## Minimum optical phonon frequency, volume per atom, maximum zone-centre phonon frequency without LO shift and density for a set of crystals that contain lithium

The table below lists the minimum optical phonon frequency, volume per atom, maximum zone-centre phonon frequency without LO shift and density of 9 crystals that contain lithium. All values were calculated with MACE-MPA-0 in MACE.

```
crystal       structure  min. optical phonon at Γ (cm⁻¹)  volume per atom (Å³)  max. phonon at Γ, no LO shift (cm⁻¹)  density (g/cm³)
Li6Se2ICl        P4/mmm                           -171.2                  23.0                                   540              2.6
Li4MgPbO4          C2/m                           -112.2                  12.1                                   594              4.4
Li2GeC         P6_3/mmc                             34.5                  12.3                                   567              3.3
Li2AgAs            Cmcm                             34.7                  18.1                                   362              4.5
Li3Ga2Ag3         P-6m2                             36.5                  16.4                                   361              6.1
Li2TaNbO6            C2                             41.1                  12.6                                   725              5.0
LiGaSiO4           C2/m                            101.4                   9.8                                   936              4.1
Li3P           P6_3/mmc                            124.5                  14.8                                   438              1.5
Li4Mg2SiGeO8         Pm                            128.0                  11.0                                   852              2.9
```

No clear trend connects the density with the maximum zone-centre phonon frequency without LO shift here. The density ranges from 1.5 g/cm³ for Li3P to 6.1 g/cm³ for Li3Ga2Ag3. Some frequencies in the table carry a negative sign. These entries stand for imaginary modes. Their presence shows that the structure is not stable in this form.